Computed effective hole mass and effective electron mass across crystals of three elements

Calculations with PBE+D3 in VASP provided the effective hole mass and effective electron mass of 8 crystals of three elements, which are summarized in the table below. These calculations start from structures that had previously been relaxed with PBEsol. The mean atomic mass listed in the table is not a calculated result. It follows directly from the chemical formula.

```
crystal           mean atomic mass (u)  hole mass (mₑ)  electron mass (mₑ)
Al2PBr (Pmn2_1)                  41.21            1.37               0.973
BaCaF4 (R-3m)                    42.23            3.53               0.507
SiSnC2 (P3m1)                    42.70            0.51               0.400
LaAlO3 (Imma)                    42.78            1.56               0.672
AlInS3 (R3c)                     47.60            0.67               0.145
Zn2SeS (R3m)                     60.45            0.29               0.142
Sr3AsCl3 (Pm-3m)                 63.45            0.37               0.413
Sr3SbCl3 (Pm-3m)                 70.14            0.33               0.411
```

The effective hole mass ranges from 0.29 mₑ for Zn2SeS to 3.53 mₑ for BaCaF4. When the crystals are compared pairwise, the one with the larger effective hole mass mostly has the lower mean atomic mass. Not every pair follows the rule. For BaCaF4 the effective hole mass is 3.53 mₑ and for Al2PBr it is 1.37 mₑ, yet the mean atomic mass of BaCaF4 (42.23 u) is higher than that of Al2PBr (41.21 u).